Calculated with PBEsol in VASP 6.6.1, the maximum zone-centre phonon frequency without LO shift, minimum direct gap, minimum optical phonon frequency and density of 8 crystals of space group C2/m are collected in the table below.

\begin{tabular}{lrrrr}
\hline
crystal & max. phonon at Γ, no LO shift (cm⁻¹) & minimum direct gap (eV) & min. optical phonon at Γ (cm⁻¹) & density (g/cm³) \\
\hline
LiO & 879.8 & 2.819 & 216 & 2.16 \\
ScAlO3 & 772.1 & 4.376 & 109 & 3.55 \\
Mg5ZnSe6 & 323.1 & 1.283 & 58 & 4.59 \\
Li5TaO5 & 740.8 & 3.819 & 114 & 4.62 \\
Y2InCu3O6 & 664.6 & 1.888 & 27 & 5.46 \\
NaTlSb2Se4 & 176.8 & 0.649 & 47 & 6.15 \\
HfTiGe2O8 & 798.2 & 1.436 & 95 & 6.64 \\
Pb4TeSeS2 & 187.1 & 0.328 & 35 & 8.11 \\
\hline
\end{tabular}

In most pairs, the crystal with the higher density has the smaller minimum direct gap. The tendency fails for Y2InCu3O6 and Mg5ZnSe6. Although Y2InCu3O6 has the higher density, 5.46 g/cm³ against 4.59 g/cm³, its minimum direct gap of 1.888 eV is larger than the 1.283 eV of Mg5ZnSe6.

Such calculations leave open whether all of these crystals can be made. A few exist only on paper.